# Formation energy, density and band gap of crystals that contain oxygen

Here are 13 crystals that contain oxygen together with their formation energy, density and band gap. These values are calculated, not measured: the method is PBEsol, and the program is VASP 6.6.1. The mean atomic mass is not a result of the calculations. It follows directly from the chemical formula.

| crystal | structure | formation energy (eV/atom) | mean atomic mass (u) | density (g/cm³) | band gap (eV) |
|---|---|---|---|---|---|
| Bi2O3 | Fdd2 | −1.210 | 93.19 | 9.4 | 1.58 |
| Ba2HgO3 | C2/c | −1.932 | 87.21 | 7.6 | 1.31 |
| LaLu3O6 | P3m1 | −3.517 | 75.98 | 9.4 | 3.84 |
| TaInO4 | Cmmm | −2.396 | 59.96 | 8.0 | 2.44 |
| GaInAg2O4 | P2/m | −1.192 | 58.03 | 7.3 | 0.34 |
| HfNbO4 | P2_12_12 | −3.073 | 55.90 | 7.8 | 0.00 |
| RbLiTa2O6 | Fm-3m | −2.653 | 55.03 | 7.2 | 2.13 |
| ZrNbO4 | Pmmm | −3.018 | 41.35 | 5.6 | 0.00 |
| Ca2ScReO6 | Fm-3m | −2.654 | 40.73 | 5.5 | 0.00 |
| ZrTi3O8 | Pm | −3.163 | 30.23 | 2.9 | 2.92 |
| V2Mn2O7 | C2/m | −2.123 | 29.43 | 4.1 | 0.00 |
| Na6S5O | P31m | −0.900 | 26.19 | 2.1 | 0.91 |
| Li3ClO | Pm-3m | −1.874 | 14.45 | 2.1 | 4.75 |

- As a rule, mean atomic mass and density move together in this table. A higher mean atomic mass tends to come with a higher density, though not in every case.
- A departure from this is found for Ba2HgO3 and TaInO4. Although the mean atomic mass of Ba2HgO3 is higher (87.21 u versus 59.96 u), its density is lower (7.6 g/cm³ versus 8.0 g/cm³).
- Density is mean atomic mass over volume per atom. The atoms of Ba2HgO3 are heavier, but they also take up more room (18.960 Å³ against 12.383 Å³ for TaInO4), and that makes Ba2HgO3 the less dense one.